Below are 11 crystals that contain silicon. The columns give their mean nearest-neighbour distance and minimum direct gap. These values come from LDA calculations in SIESTA 5.4.2. The mean atomic mass is not a calculated result. It follows from the formula.

```
crystal       structure  mean nearest-neighbour distance (Å)  minimum direct gap (eV)  mean atomic mass (u)
SiCO4              P321                                 1.47                     6.20                    17
TiSiO4            F-43m                                 1.65                     4.42                    23
ZrHfSi2O8           I-4                                 1.73                     4.50                    38
Zn2SiSnO6            R3                                 1.86                     2.21                    37
SiPbC2              R3m                                 1.97                     1.25                    65
Zr5SiN8           F-43m                                 2.00                     0.81                    43
MgSiP2           Pna2_1                                 2.30                     1.77                    29
Si7Ge             P-43m                                 2.36                     0.28                    34
Si9Sn             I-4m2                                 2.38                     0.19                    37
SiSn             P6_3mc                                 2.58                     0.36                    73
HfPtSi     half-Heusler                                 2.60                     2.12                   134
```

Crystals with a larger mean nearest-neighbour distance mostly have a smaller minimum direct gap. This is a tendency, not a strict rule. HfPtSi and Zr5SiN8 go against this tendency. HfPtSi has the larger mean nearest-neighbour distance, 2.60 Å against 2.00 Å. Yet its minimum direct gap is larger, 2.12 eV against 0.81 eV. Of all crystals here, HfPtSi has the largest mean nearest-neighbour distance. Its value is 2.60 Å. The smallest mean nearest-neighbour distance is that of SiCO4, at 1.47 Å.